The band gap and electron affinity shown here for 7 films that contain fluorine are calculated values. CP2K was used, with PBE+D3(BJ) as the method.

\begin{tabular}{lrrrr}
\hline
crystal & crystal structure & film & band gap (eV) & electron affinity (eV) \\
\hline
Ge3F(111) & – & 10 Å, H-capped, F at the surface & 0.261 & 6.985 \\
Sr2NF(11-20) & – & 8 Å, F at the surface & 0.604 & 1.611 \\
Sr4N2ClF(11-20) & – & 8 Å, Cl at the surface & 0.770 & 1.607 \\
Sr4BrN2F(11-20) & – & 8 Å, Br at the surface & 0.786 & 1.891 \\
Sr4HN2F(11-20) & – & 8 Å, H at the surface & 1.020 & 1.179 \\
CaHF(110) & half-Heusler & 5.7 Å & 4.036 & 0.678 \\
KF(110) & rock salt & 9.4 Å & 4.603 & 0.944 \\
\hline
\end{tabular}

The largest band gap in the table is found for KF(110) (4.603 eV), the smallest for Ge3F(111) (0.261 eV). A tendency can be seen for the band gap to be smaller in crystals whose electron affinity is larger. An exception is found for Sr4BrN2F(11-20) and Sr2NF(11-20): the electron affinity of Sr4BrN2F(11-20) is larger (1.891 eV against 1.611 eV), yet its band gap is larger (0.786 eV against 0.604 eV). The mean band gap is 0.795 eV for the 4 crystals that contain strontium and 2.967 eV for all others.